The table below lists the surface energy, work function and band gap of 14 films that contain barium, calculated with PBE in the unnamed code.

```
crystal            crystal structure    film  surface energy (J/m²)  work function (eV)  band gap (eV)
BaSi2(11-20)               CdI2 type   8.2 Å                  0.473               3.073           0.00
Ba4CdHgSn2(10-10)               R-3m   5.2 Å                  0.481               2.332           0.00
BaAu2PbO4(010)                  C2/m   5.7 Å                  0.335               4.612           0.00
BaSrSi4(110)                  C222_1   6.7 Å                  0.803               3.321           0.00
BaPd2BiSb(010)                  Pmm2   7.3 Å                  0.619               3.679           0.00
BaMnCoGe2(010)                  Fdd2   5.3 Å                  0.900               2.732           0.00
Ba2AuPtAs2(11-20)              P-6m2   4.5 Å                  0.562               3.267           0.00
Ba2YCu3O6(101)                P4/mmm   3.7 Å                  0.741               4.001           0.00
Ba3Al2Si2(010)                  Immm  10.2 Å                  0.680               2.745           0.00
BaSrPt2Sb6(110)                 Amm2  10.6 Å                  0.249               3.741           0.00
BaCu(10-10)                 P6_3/mmc   3.9 Å                  0.580               2.647           0.00
Ba2PdO3(100)                    Immm   5.8 Å                  1.140               2.944           0.00
Ba2N(11-20)                     R-3m   8.1 Å                  0.173               1.922           0.00
BaCa5(100)                      C2/m   9.8 Å                  0.421               2.745           0.00
```

At 1.140 J/m², the surface energy of Ba2PdO3(100) is the highest in the set. At the other end, Ba2N(11-20) has a surface energy of 0.173 J/m². In this table, the work function and the surface energy show no clear relationship.